**Computed defect formation energy and density of states near the Fermi level for a set of point defects in crystals that contain boron**

The table below collects the defect formation energy and density of states near the Fermi level for 10 point defects in crystals that contain boron. Every value comes from a PBE calculation carried out in GPAW.

\begin{tabular}{lrrrr}
\hline
crystal & crystal structure & defect & defect formation energy (eV) & DOS within 0.4 eV of the Fermi level (states/eV per atom) \\
\hline
ScTaB4 & Pmmm & Sc-on-Ta antisite, −1.5\% biaxial strain in the (001) plane, cell of 24 atoms & -0.09 & 0.1 \\
NiB & Cmcm & B vacancy, cell of 23 atoms & 0.13 & 0.4 \\
ScNbB2 & Pmc2\_1 & Sc vacancy, cell of 31 atoms & 4.46 & 0.5 \\
ZnRuB4 & Pmm2 & H interstitial, cell of 25 atoms & 0.61 & 0.3 \\
YB4 & P4/mbm & B vacancy (site 1 of 3), cell of 39 atoms & 2.03 & 0.2 \\
W3MoB8 & P3m1 & W vacancy (site 2 of 3), cell of 47 atoms & 2.28 & 0.3 \\
WB2 & P6\_3/mmc & B vacancy (site 1 of 3), cell of 47 atoms & 2.54 & 0.3 \\
ScRh3B & Pm-3m & Sc vacancy, cell of 39 atoms & 5.62 & 0.7 \\
LaB4C2 & Amm2 & C vacancy, cell of 27 atoms & -0.09 & 0.1 \\
InBSbAs & P3m1 & As-on-Sb antisite, cell of 36 atoms & 0.22 & 0.1 \\
\hline
\end{tabular}

- A higher density of states near the Fermi level mostly goes together with a higher defect formation energy in this set, with some exceptions.
- Set against the B vacancy in YB4, the B vacancy in NiB breaks the pattern: with 0.4 states/eV per atom its density of states near the Fermi level is higher than the 0.2 states/eV per atom of the B vacancy in YB4, but with 0.13 eV its defect formation energy is lower than the 2.03 eV of the B vacancy in YB4.
- The mean density of states near the Fermi level is 0.4 states/eV per atom among the 3 crystals that contain scandium and 0.2 states/eV per atom among the rest.

All defects are neutral, and their energies refer to atoms exchanged with the pure elements.